Below are 14 films that contain indium with their surface energy and mean nearest-neighbour distance. All values were calculated with PET-OMAD-S using UPET.

| crystal | crystal structure | film | surface energy (J/m²) | mean nearest-neighbour distance (Å) |
|---|---|---|---|---|
| InIrBi(110) | half-Heusler | 11.4 Å | 0.83 | 2.7398 |
| Al2InP3(010) | Imm2 | 12.0 Å | 1.00 | 2.3734 |
| InAs(10-10) | wurtzite | 14.9 Å | 0.47 | 2.6142 |
| InN(110) | zinc blende | 10.6 Å | 1.45 | 2.1209 |
| InAlN2(11-20) | R-3m | 9.2 Å | 1.97 | 2.0299 |
| LaInO3(100) | Pnma | 11.9 Å | 0.88 | 2.1868 |
| ScInN2(11-20) | P3m1 | 5.3 Å | 1.55 | 2.0444 |
| Sc2InN3(10-10) | P-3m1 | 8.4 Å | 2.90 | 2.0866 |
| YSc2InN4(100) | I4/mmm | 7.0 Å | 1.05 | 2.2476 |
| In2SbP(11-20) | P3m1 | 8.7 Å | 0.39 | 2.5982 |
| InTe(001) | rock salt | 18.5 Å | 0.21 | 3.0289 |
| AlIn2Sb2As(11-20) | P3m1 | 4.4 Å | 0.44 | 2.6224 |
| In2S3(0001) | R-3c | 6.0 Å | 0.33 | 2.4492 |
| YInN2(11-20) | R-3m | 5.2 Å | 2.05 | 2.2433 |

Of all entries, Sc2InN3(10-10) has the highest surface energy, at 2.90 J/m², and InTe(001) the lowest, at 0.21 J/m². Where the mean nearest-neighbour distance is larger, the surface energy is mostly lower. InIrBi(110) goes against this: its mean nearest-neighbour distance is larger than that of In2S3(0001) (2.7398 Å against 2.4492 Å), yet its surface energy is higher (0.83 J/m² against 0.33 J/m²). Nearly equal mean nearest-neighbour distance does not mean nearly equal surface energy. For InN(110) and Sc2InN3(10-10) the mean nearest-neighbour distance is 2.1209 Å and 2.0866 Å, the surface energy 1.45 J/m² and 2.90 J/m².